Calculated values of maximum atomic spin moments for crystals of two elements

The table lists the maximum atomic spin moments of 8 crystals of two elements, calculated with PBEsol in ABINIT 10.8.3. The calculations start from structures previously relaxed with PBE. The mean atomic mass follows from the formula alone and does not depend on the calculations.

| crystal | structure | mean atomic mass (u) | max. spin moment of an atom (μB) |
|---|---|---|---|
| Ti3Nb | Fm-3m | 59 | 0.007 |
| AgIr | P4/mmm | 150 | 0.521 |
| AgRh | P4/mmm | 105 | 0.643 |
| Ru3Si | Fm-3m | 83 | 0.943 |
| MoO2 | fluorite | 43 | 1.409 |
| ZrV | CsCl type | 71 | 1.483 |
| Zr3V | Fm-3m | 81 | 1.739 |
| CoAg | WC type | 83 | 1.806 |

The maximum atomic spin moment spans from 0.007 μB for Ti3Nb to 1.806 μB for CoAg. Ordering the crystals by maximum atomic spin moment does not produce a recognizable trend in the mean atomic mass.